### C-axis thermal expansion coefficient at 300 K and formation energy of crystals that contain tin

Using VASP 6.6.1, I obtained the c-axis thermal expansion coefficient at 300 K and formation energy of 10 crystals that contain tin at the PBEsol level. These calculated values are listed in the table.

```
crystal     structure  c-axis thermal expansion coefficient at 300 K (×10⁻⁶/K)  formation energy (eV/atom)
Si5Sn            P3m1                                                      2.8                        0.10
SnC          wurtzite                                                      4.3                        0.75
Si3Sn             R3m                                                      3.9                        0.13
SnO2         I4_1/amd                                                      7.9                       -1.70
Rb2HgSnTe4      I-42m                                                     20.4                       -0.55
SiSn            P-6m2                                                      4.7                        0.13
SnPb2Se2S        I4mm                                                     20.4                       -0.51
AuSn        NiAs type                                                      9.2                       -0.21
Cd3SnTe4       P4/mmm                                                     16.4                       -0.27
Cd3SnSe4       P4/mmm                                                     16.0                       -0.46
```

Of the crystals in the table, 3 contain silicon. Their c-axis thermal expansion coefficient at 300 K averages 3.8 ×10⁻⁶/K, against 13.5 ×10⁻⁶/K for all others. The formation energy and the c-axis thermal expansion coefficient at 300 K broadly run against each other in this table. A higher formation energy usually comes with a smaller c-axis thermal expansion coefficient at 300 K. This does not hold for Cd3SnTe4 and SnO2. Although Cd3SnTe4 has the higher formation energy (-0.27 eV/atom against -1.70 eV/atom), its c-axis thermal expansion coefficient at 300 K (16.4 ×10⁻⁶/K) is larger than that of SnO2 (7.9 ×10⁻⁶/K).